Elastic constant C33 and Young's modulus across crystals of four elements

Here are 20 crystals of four elements, each with its elastic constant C33 and Young's modulus. The numbers come from calculations with MACE-MPA-0, run in MACE.

```
crystal      structure  C33 (GPa)  Young's modulus (GPa)
Cs2Mg3SeN2      P6/mmm      32.00                     12
CsGeI2Br        P4/mmm      38.95                     29
ZnAg2SnS4        I-42m      73.61                     45
GaInAsN            R3m     125.65                     77
La2CuAgSi2       P-6m2      71.53                     81
AlIn3SbN3          R3m     177.99                     90
AlInCd2O5     P6_3/mmc     246.19                     93
Ti2SnPbO6         P4mm      74.79                     96
Al5InAsN5         P3m1     250.66                    137
Zn2AlInO5     P6_3/mmc     269.40                    138
Ba2TaSbO6       P4/mmm     167.41                    140
LaSc2BiO6        P-3m1     193.06                    141
Ti3NiPt2Ge3      I-4m2     202.51                    144
La4Zr2SiO12        R-3     207.15                    176
Sr2SnPbO6       P4/mmm     249.32                    179
LaYRu6B4        P6/mmm     348.39                    179
MnFeNi5Pd       P4/mmm     270.98                    239
La3TiAl2O9      P4/mmm     306.24                    278
YZrCo6B4        P6/mmm     339.79                    301
WMoSi2Ge2         P4mm     396.24                    360
```

At the top of the elastic constant C33 scale sits WMoSi2Ge2, with 396.24 GPa. At the bottom sits Cs2Mg3SeN2, with 32.00 GPa. Look down the table, and a pattern appears. A higher Young's modulus generally goes with a higher elastic constant C33. Compare Ba2TaSbO6 with AlInCd2O5. The Young's modulus is 140 GPa for Ba2TaSbO6 and 93 GPa for AlInCd2O5. The elastic constant C33 is 167.41 GPa for Ba2TaSbO6 and 246.19 GPa for AlInCd2O5. So Ba2TaSbO6 has the higher Young's modulus but the lower elastic constant C33.